Each row of the table is one of 14 films that contain sodium, and the columns give the band gap and ionisation energy. All values come from calculations with r2SCAN, run in VASP. Before these calculations, all structures were relaxed with a different method, PBEsol.

| crystal | crystal structure | film | band gap (eV) | ionisation energy (eV) |
|---|---|---|---|---|
| NaMgF3(100) | Pnma | 5.5 Å | 6.721 | 8.221 |
| NaBr(001) | rock salt | 11.8 Å | 5.116 | 6.695 |
| KNaCl2(110) | – | 9 Å, Na at the surface | 4.921 | 6.624 |
| NaPN2(110) | I-42d | 8.8 Å | 3.367 | 5.454 |
| NaBiTe2(11-20) | R3m | 10.5 Å | 1.195 | 5.133 |
| NaBiS2(010) | Fdd2 | 8.7 Å | 1.139 | 4.899 |
| NaHO(010) | P2_1/m | 6.7 Å | 3.231 | 4.320 |
| Na2S(001) | Pnma | 16.6 Å | 2.490 | 4.081 |
| NaCoO2(11-20) | R-3m | 8.7 Å | 0.456 | 3.590 |
| NaAlSi(100) | P4/nmm | 12.3 Å | 0.167 | 3.440 |
| Na2O(111) | antifluorite | 19.2 Å | 2.097 | 3.157 |
| Na3Sb(0001) | P6_3/mmc | 18.9 Å | 1.036 | 2.904 |
| NaLi9O5(311) | – | 14 Å, Na at the surface | 1.786 | 2.881 |
| Na3P(0001) | P6_3/mmc | 13.2 Å | 0.915 | 2.682 |

NaMgF3(100) has the largest band gap in this set, 6.721 eV, while NaAlSi(100) has the smallest, 0.167 eV. As a general tendency, the band gap is larger where the ionisation energy is higher. Not every pair follows the trend. NaCoO2(11-20), whose ionisation energy is higher than that of NaLi9O5(311) (3.590 eV versus 2.881 eV), has a band gap of 0.456 eV, which is smaller than the 1.786 eV found for NaLi9O5(311).